For 17 point defects in crystals that contain titanium we tabulate the density of states near the Fermi level and distance to the site's neighbours. These are computed results, obtained with PBE using the unnamed plane-wave code.

| crystal | crystal structure | defect | DOS within 0.4 eV of the Fermi level (states/eV per atom) | mean distance to neighbours (Å) |
|---|---|---|---|---|
| Ti | Cmmm | 8.33% Hf, +3% biaxial strain in the (10-10) plane | 1.2 | 3.0422 |
| Ti2AlGa | Pmmm | Hg-doped, cell of 32 atoms | 0.8 | 2.8895 |
| TiW7 | P2/m | Zr-doped, cell of 32 atoms | 0.5 | 2.7995 |
| HfTi3C2N2 | Pm | V-doped, cell of 32 atoms | 0.3 | 2.1357 |
| TiTaO4 | I4_1md | 16.7% Mn | 0.3 | 2.1336 |
| Zr2HfTiSi4 | Pm | Mn-doped, cell of 32 atoms | 0.4 | 2.6445 |
| Hf3TiN4 | C2/m | Zr-doped, +1.5% biaxial strain in the (010) plane, cell of 32 atoms | 0.4 | 2.2872 |
| Ti6CN5 | Cmmm | Pb-doped, cell of 24 atoms | 0.4 | 2.3357 |
| Ti3Ta3Si2C4 | P3m1 | V-doped, cell of 48 atoms | 0.4 | 2.1884 |
| TiTaAl8 | P2/m | Ga-doped, cell of 40 atoms | 0.5 | 2.8935 |
| ZrTiInN | P-6m2 | Cd-doped, cell of 32 atoms | 0.5 | 3.1049 |
| HfTiSi4 | F222 | W-doped, cell of 36 atoms | 0.3 | 2.6972 |
| TiSi | Pnma | In-doped, cell of 32 atoms | 0.5 | 2.7160 |
| TiSiGe | F222 | Zn-doped, cell of 36 atoms | 0.4 | 2.7303 |
| TiMoN2 | P6_3/mmc | In-doped, cell of 32 atoms | 0.5 | 2.2932 |
| LiTi2Ag | P4mm | 12.5% Hf | 0.6 | 2.9896 |
| TiNb3N4 | Imm2 | 25% C | 0.5 | 2.2137 |

The distance to the site's neighbours ranges from 2.1336 Å for TiTaO4 with 16.7% Mn up to 3.1049 Å for Cd-doped ZrTiInN. There is a tendency, rather than a strict rule, for a larger distance to the site's neighbours to accompany a higher density of states near the Fermi level. The trend does not hold for Zn-doped TiSiGe and TiNb3N4 with 25% C. Although the distance to the site's neighbours of Zn-doped TiSiGe is larger (2.7303 Å against 2.2137 Å), its density of states near the Fermi level of 0.4 states/eV per atom is lower than the 0.5 states/eV per atom of TiNb3N4 with 25% C. A further exception is Cd-doped ZrTiInN, which has a larger distance to the site's neighbours than Hg-doped Ti2AlGa (3.1049 Å compared with 2.8895 Å) but a lower density of states near the Fermi level (0.5 states/eV per atom compared with 0.8 states/eV per atom). If we separate out the 3 crystals that contain carbon, their mean distance to the site's neighbours comes to 2.2199 Å, compared with 2.6739 Å for the rest.